Here are 8 point defects in crystals that contain oxygen with their maximum atomic spin moment and gap between filled and empty levels. Every value comes from an HSE06 calculation run in the unnamed code. For the geometry, an earlier relaxation with PBE was used.

| crystal | crystal structure | defect | max. spin moment of an atom (μB) | gap between filled and empty levels (eV) |
|---|---|---|---|---|
| HfTiPb2O6 | P4mm | In-doped, cell of 30 atoms | 0.195 | 1.40 |
| Ba2SrTi3O9 | P4mm | Ti vacancy (site 1 of 3), cell of 29 atoms | 0.638 | 0.00 |
| LaCuO2 | R-3m | Cu vacancy, −1.5% biaxial strain in the (0001) plane, cell of 27 atoms | 0.169 | 0.00 |
| Si2GeSnO8 | Cmmm | Si vacancy, cell of 23 atoms | 0.682 | 0.45 |
| TiZnO3 | Pna2_1 | Al-doped, cell of 40 atoms | 0.453 | 0.42 |
| FeBiSO2 | P4mm | Bi-on-Fe antisite, cell of 30 atoms | 3.825 | 1.42 |
| SrTiO3 | R3m | Bi-doped, cell of 35 atoms | 0.136 | 1.11 |
| Ti3GeO8 | P2/m | Ti vacancy (site 1 of 2), cell of 47 atoms | 0.750 | 0.06 |

Whatever the gap between filled and empty levels, the maximum atomic spin moment seems to go its own way in this table. With 1.40 eV and 1.42 eV, In-doped HfTiPb2O6 and the Bi-on-Fe antisite in FeBiSO2 are almost twins in gap between filled and empty levels. Their maximum atomic spin moment is another matter: 0.195 μB for In-doped HfTiPb2O6, 3.825 μB for the Bi-on-Fe antisite in FeBiSO2.